I ran r2SCAN calculations in VASP 6.6.1 for 9 point defects in crystals that contain titanium. The table gives their distance to the site's neighbours and change in volume per atom.

```
crystal     crystal structure                      defect  mean distance to neighbours (Å)  change in volume (%)
HfTiO4                 Pmc2_1  Nb-doped, cell of 24 atoms                             1.92                  -0.1
TiNbO4                   Imm2                       25% N                             1.97                  -1.5
TiSiC2                   P3m1                       25% B                             2.10                   5.8
TiMoCN                   P3m1   V-doped, cell of 36 atoms                             2.16                  -0.3
Zr2Ti3N5                 R-3m                       20% O                             2.24                   0.9
Zr3TiWC5                  R3m                    16.7% Hf                             2.29                  -0.5
Hf3TiC2N2                 R3m                    16.7% Zr                             2.30                   0.6
ZrHfTi2Si8                 Pm   W-doped, cell of 24 atoms                             2.72                  -0.5
Ti3Ga                P6_3/mmc  Al-doped, cell of 24 atoms                             2.83                   0.4
```

For distance to the site's neighbours, Al-doped Ti3Ga is at the top with 2.83 Å. Nb-doped HfTiO4 is at the bottom with 1.92 Å. Change in volume per atom and distance to the site's neighbours don't seem to be related here in any clear way.